# Calculated work function, density of states near the Fermi level and mean nearest-neighbour distance for films that contain nickel

Below are the work function, density of states near the Fermi level and mean nearest-neighbour distance for 11 films that contain nickel, calculated with r2SCAN as implemented in VASP 6.6.1.

| crystal | crystal structure | film | work function (eV) | DOS within 0.2 eV of the Fermi level (states/eV per atom) | mean nearest-neighbour distance (Å) |
|---|---|---|---|---|---|
| Ni3Se4(001) | C2/m | 5.3 Å | 5.4 | 0.75 | 2.22 |
| NiAs2(100) | Pnnm | 7.1 Å | 4.9 | 0.47 | 2.29 |
| NiRuMo(001) | C2/m | 6.0 Å | 4.9 | 1.10 | 2.40 |
| AlNi(100) | C2/m | 10.7 Å | 4.5 | 0.56 | 2.42 |
| AlNiCu(110) | I4mm | 10.3 Å | 4.9 | 0.47 | 2.42 |
| NiMo2(101) | I4/mcm | 5.5 Å | 4.5 | 1.00 | 2.43 |
| TiAlNi2(110) | Heusler | 8.2 Å | 4.3 | 0.65 | 2.45 |
| NiRu(11-20) | R-3m | 6.5 Å | 4.6 | 1.64 | 2.46 |
| NiCu2Ag(100) | I-4m2 | 3.7 Å | 4.6 | 0.58 | 2.47 |
| LaNiSi2(001) | Cmcm | 4.1 Å | 3.6 | 0.63 | 2.48 |
| NiCuSb2(11-20) | P-3m1 | 14.2 Å | 4.6 | 0.41 | 2.54 |

The density of states near the Fermi level is highest for NiRu(11-20), at 1.64 states/eV per atom, and lowest for NiCuSb2(11-20), at 0.41 states/eV per atom. In this table the mean nearest-neighbour distance and the density of states near the Fermi level show no clear relation to each other.